### Computed distance to the site's neighbours and substitution energy of point defects in crystals that contain tellurium

Calculations with HSE06 in the unnamed plane-wave code supplied the distance to the site's neighbours and substitution energy of the 14 point defects in crystals that contain tellurium shown in the table.

```
crystal      crystal structure                             defect  mean distance to neighbours (Å)  substitution energy (eV)
Ta5Te2                       –  Nb-doped, sheet, cell of 28 atoms                           3.0746                    −0.033
Ag2HgGeTe3S                 Cm         Se-doped, cell of 32 atoms                           2.5477                    −0.016
Sn3PbTe4                  Cmmm         Cl-doped, cell of 32 atoms                           3.2290                     0.018
GeSn2Te4                   P-1         Bi-doped, cell of 35 atoms                           3.1235                     0.040
InCuTe2                  I-42d         Ga-doped, cell of 32 atoms                           2.6691                     0.074
ZnCu2GeTe4                 I-4         Cd-doped, cell of 32 atoms                           2.7899                     0.202
AlAgTe2                  I-42d         Ga-doped, cell of 32 atoms                           2.6414                     0.394
ZrTe                   WC type         Hf-doped, cell of 36 atoms                           2.8989                     0.521
Ga4SnSb2Te               I-42m          P-doped, cell of 32 atoms                           2.4281                     0.678
PdTe                 NiAs type          I-doped, cell of 32 atoms                           2.9112                     0.691
CuAgHgGeTe4                I-4         Sb-doped, cell of 32 atoms                           2.8431                     0.823
PbTe                 rock salt         Ni-doped, cell of 32 atoms                           3.0507                     1.062
Cu2HgSiTe4               I-42m         Bi-doped, cell of 32 atoms                           2.7085                     1.440
Al2CuAgTe4                 I-4         Bi-doped, cell of 32 atoms                           2.7397                     2.020
```

Among the crystals listed, Bi-doped Al2CuAgTe4 has the highest substitution energy, at 2.020 eV, and Nb-doped Ta5Te2 the lowest substitution energy, at −0.033 eV. No consistent trend connects the distance to the site's neighbours with the substitution energy in this table. The mean substitution energy is 0.912 eV for the 5 crystals that contain copper and 0.373 eV for all other crystals in the table. A close match in distance to the site's neighbours between Nb-doped Ta5Te2 (3.0746 Å) and Ni-doped PbTe (3.0507 Å) does not extend to the substitution energy, which is −0.033 eV and 1.062 eV respectively. Each defect is neutral, and its energy is calculated for atoms exchanged with the pure elements.